Surface energy, band gap and mean nearest-neighbour distance of films that contain magnesium

The calculations cover 11 films that contain magnesium. They were run with PBEsol in Quantum ESPRESSO. The table collects the resulting surface energy, band gap and mean nearest-neighbour distance.

| crystal | crystal structure | film | surface energy (J/m²) | band gap (eV) | mean nearest-neighbour distance (Å) |
|---|---|---|---|---|---|
| MgAl(001) | Fd-3m | 8.5 Å | 0.917 | 0.00 | 2.87 |
| MgCuP(100) | Pnma | 12.9 Å | 1.037 | 0.00 | 2.42 |
| Mg4InSb(11-20) | R-3m | 9.5 Å | 0.595 | 0.00 | 2.82 |
| Mg2Si(110) | antifluorite | 6.7 Å | 0.948 | 0.00 | 2.70 |
| Mg3Zn2O5(100) | C2/m | 8.6 Å | 2.669 | 0.00 | 1.98 |
| MgGeN2(11-20) | R3m | 6.4 Å | 1.258 | 1.01 | 1.85 |
| Mg2SeS(11-20) | R-3m | 7.5 Å | 0.833 | 1.52 | 2.48 |
| MgCd4Te2Se3(11-20) | R3m | 6.6 Å | 0.338 | 1.60 | 2.62 |
| MgS(110) | rock salt | 11.0 Å | 1.011 | 1.76 | 2.49 |
| MgSe(110) | zinc blende | 10.5 Å | 0.507 | 2.67 | 2.53 |
| MgSiO3(100) | C2/m | 20.7 Å | 1.125 | 3.32 | 1.77 |

Of all crystals in the table, Mg3Zn2O5(100) has the highest surface energy, at 2.669 J/m². The lowest surface energy belongs to MgCd4Te2Se3(11-20), at 0.338 J/m². The surface energy and the mean nearest-neighbour distance tend to move in opposite directions. A higher surface energy mostly comes with a smaller mean nearest-neighbour distance.

An exception appears with MgAl(001) and MgCd4Te2Se3(11-20). Of the two, MgAl(001) has the higher surface energy: 0.917 J/m² versus 0.338 J/m². Its mean nearest-neighbour distance, however, is larger: 2.87 Å versus 2.62 Å. We see the same break with Mg2Si(110) and Mg2SeS(11-20). For Mg2Si(110), the surface energy is 0.948 J/m². For Mg2SeS(11-20), it is 0.833 J/m². So Mg2Si(110) has the higher surface energy of the two. Still, its mean nearest-neighbour distance is larger: 2.70 Å for Mg2Si(110) and 2.48 Å for Mg2SeS(11-20). Split the table into two groups. The 3 crystals that contain selenium average 0.559 J/m² in surface energy. The rest average 1.195 J/m².